The table below lists the calculated outward shift of the neighbours and defect formation energy of 10 magnesium vacancies, obtained with PET-OMat-S in UPET.

```
crystal     crystal structure                                      defect  mean outward shift of neighbours (Å)  defect formation energy (eV)
Mg2CdHgTe4                 Pm  Mg vacancy (site 2 of 2), cell of 31 atoms                                -0.189                         3.259
Mg7Te6Se                 R-3m  Mg vacancy (site 4 of 4), cell of 41 atoms                                 0.025                         2.427
MgRh2O4                spinel                Mg vacancy, cell of 27 atoms                                 0.145                         4.333
MgS                 rock salt                Mg vacancy, cell of 53 atoms                                 0.098                         3.838
MgSiO3                    R3c                Mg vacancy, cell of 39 atoms                                 0.078                         7.758
LiMg14Zr                 Amm2  Mg vacancy (site 1 of 7), cell of 31 atoms                                -0.020                         0.794
MgCuBi           half-Heusler                Mg vacancy, cell of 23 atoms                                 0.026                         0.919
MgZnO2                   P3m1  Mg vacancy (site 3 of 3), cell of 35 atoms                                 0.295                         7.995
Mg17Al6Tl6                 C2  Mg vacancy (site 2 of 9), cell of 28 atoms                                -0.019                         0.212
MgZn3O4                 P-43m                Mg vacancy, cell of 31 atoms                                 0.211                         7.827
```

At the top of the range stands the Mg vacancy in MgZnO2, with an outward shift of the neighbours of 0.295 Å. At the bottom stands the Mg vacancy in Mg2CdHgTe4, with -0.189 Å. Defect formation energy and outward shift of the neighbours tend to move together here, a higher defect formation energy mostly coming with a larger outward shift of the neighbours. Against the tendency, the Mg vacancy in Mg2CdHgTe4 combines a higher defect formation energy than the Mg vacancy in MgCuBi (3.259 eV against 0.919 eV) with an outward shift of the neighbours that is smaller (-0.189 Å against 0.026 Å). Among the crystals, 4 contain oxygen. Their mean outward shift of the neighbours is 0.182 Å, while that of the others is -0.013 Å. All defects here are neutral. Their energies refer to atoms exchanged with the pure elements.